The table below lists the mean nearest-neighbour distance and surface energy of 9 films that contain zirconium, all calculated with PET-OMAD-S in UPET.

```
crystal,crystal structure,film,mean nearest-neighbour distance (Å),surface energy (J/m²)
ZrTi2N3(001),Immm,13.8 Å,2.097,3.205
ZrHfN2(100),Pmmn,6.3 Å,2.116,2.491
Zr3Hf3SiC2N3(010),Cm,15.0 Å,2.204,3.214
ZrNiSi2(100),Pmn2_1,7.7 Å,2.411,1.609
Zr3Ru2WSi3(010),Amm2,5.9 Å,2.545,2.512
ZrHfSi2(110),P4/mmm,13.3 Å,2.623,1.224
Zr4AuP(101),P4/mcc,6.2 Å,2.656,1.620
ScZrGa2(110),Pmmm,7.2 Å,2.815,1.403
ZrTe(10-10),NiAs type,12.8 Å,2.833,0.746
```

As a general trend, a crystal with a larger mean nearest-neighbour distance tends to have a lower surface energy. The trend does not hold for Zr3Hf3SiC2N3(010) and ZrTi2N3(001). Although the mean nearest-neighbour distance of Zr3Hf3SiC2N3(010) is larger (2.204 Å against 2.097 Å), its surface energy of 3.214 J/m² is higher than the 3.205 J/m² of ZrTi2N3(001). The highest surface energy in the table belongs to Zr3Hf3SiC2N3(010), at 3.214 J/m², and the lowest to ZrTe(10-10), at 0.746 J/m². If we separate out the 3 crystals that contain nitrogen, their mean surface energy comes to 2.970 J/m², compared with 1.519 J/m² for the rest.